**Films that contain copper: density of states near the Fermi level and surface energy**

Below are density of states near the Fermi level and surface energy of 8 films that contain copper, calculated with r2SCAN using VASP.

| crystal | crystal structure | film | DOS within 0.2 eV of the Fermi level (states/eV per atom) | surface energy (J/m²) |
|---|---|---|---|---|
| CuAsS(001) | Pnma | 5.4 Å | 0.30 | 0.94 |
| LaCuAuGe2(100) | I-4m2 | 4.3 Å | 0.33 | 1.17 |
| CuAg(11-20) | R-3m | 6.9 Å | 0.32 | 1.18 |
| Th2Cu(101) | I4/mcm | 4.4 Å | 1.05 | 1.26 |
| AlCu(11-20) | R-3m | 4.1 Å | 0.59 | 1.43 |
| Cu4Pd(010) | I4/m | 3.7 Å | 0.33 | 1.72 |
| Cu2Pt(010) | P2_1/m | 4.1 Å | 0.65 | 1.97 |
| Ti2Cu(001) | I4/mmm | 21.2 Å | 1.05 | 2.81 |

Crystals with a higher density of states near the Fermi level mostly have a higher surface energy too. One exception is Th2Cu(101). Its density of states near the Fermi level is higher than that of Cu4Pd(010) (1.05 states/eV per atom vs 0.33 states/eV per atom), but its surface energy is lower (1.26 J/m² vs 1.72 J/m²).